Summary of substitution energy and distance to the site's neighbours for oxygen-doped crystals

For 11 oxygen-doped crystals, the substitution energy and distance to the site's neighbours were calculated with r2SCAN, using VASP 6.6.1. The results are given in the table below.

| crystal | crystal structure | defect | substitution energy (eV) | mean distance to neighbours (Å) |
|---|---|---|---|---|
| TaNbC2 | R-3m | O-doped, cell of 28 atoms | -2.816 | 2.37 |
| Hf4BC3 | Pm-3m | O-doped, cell of 32 atoms | -5.937 | 2.34 |
| Sc3InN4 | P4/mmm | O-doped, cell of 32 atoms | -2.677 | 2.32 |
| In3P2N | Pm | O-doped, cell of 24 atoms | -2.356 | 2.32 |
| TaMoC2 | P-6m2 | O-doped, cell of 48 atoms | -4.010 | 2.26 |
| ZnSnN2 | R3m | O-doped, cell of 28 atoms | -1.683 | 2.19 |
| SnS2 | – | O-doped, sheet, cell of 36 atoms | -1.490 | 2.16 |
| Ga2PN | P3m1 | O-doped, cell of 32 atoms | -1.581 | 2.15 |
| AlGa3P2N2 | P3m1 | O-doped, cell of 32 atoms | -1.674 | 2.14 |
| SrHfB2C2 | P-3m1 | O-doped, cell of 24 atoms | -0.654 | 1.99 |
| Si2GeN4 | P2_1/m | O-doped, cell of 28 atoms | 1.077 | 1.81 |

The distance to the site's neighbours and the substitution energy mostly move in opposite directions. A crystal with a larger distance to the site's neighbours usually has a lower substitution energy. Comparing O-doped SnS2 with O-doped AlGa3P2N2 shows an exception. The distance to the site's neighbours of O-doped SnS2 is larger (2.16 Å against 2.14 Å), while its substitution energy is higher (-1.490 eV against -1.674 eV). Two crystals with nearly equal distance to the site's neighbours are O-doped Hf4BC3 (2.34 Å) and O-doped Sc3InN4 (2.32 Å). Their substitution energy still differs clearly: -5.937 eV for O-doped Hf4BC3, -2.677 eV for O-doped Sc3InN4.